Computed minimum direct gap, ionisation energy and electron affinity across films with (10-10) faces

For 6 films with (10-10) faces, I calculated minimum direct gap, ionisation energy and electron affinity with rev-vdW-DF2 in VASP 6.6.1, and the table collects them. For the structures themselves, a prior relaxation with PBEsol was used.

| crystal | crystal structure | film | minimum direct gap (eV) | ionisation energy (eV) | electron affinity (eV) |
|---|---|---|---|---|---|
| SiC(10-10) | P6_3mc | 10.7 Å, H-capped | 2.60 | 5.21 | 2.61 |
| ZnSe(10-10) | wurtzite | 13.8 Å | 1.56 | 5.78 | 4.22 |
| ZnTe(10-10) | wurtzite | 14.8 Å | 1.53 | 5.25 | 3.72 |
| Sc2GaN3(10-10) | P-3m1 | 10.8 Å | 1.28 | 4.58 | 3.50 |
| MgZnO2(10-10) | R-3m | 5.2 Å | 0.60 | 4.24 | 3.63 |
| Sc2InN3(10-10) | P-3m1 | 14.0 Å | 0.30 | 3.97 | 3.76 |

The highest ionisation energy in the table belongs to ZnSe(10-10) at 5.78 eV, and the lowest to Sc2InN3(10-10) at 3.97 eV. There is a tendency for minimum direct gap and ionisation energy to rise together: where the minimum direct gap is larger, the ionisation energy is usually higher too. Not every crystal follows the trend. For SiC(10-10) the minimum direct gap is 2.60 eV, larger than the 1.56 eV of ZnSe(10-10), and still its ionisation energy (5.21 eV) is lower than that of ZnSe(10-10) (5.78 eV).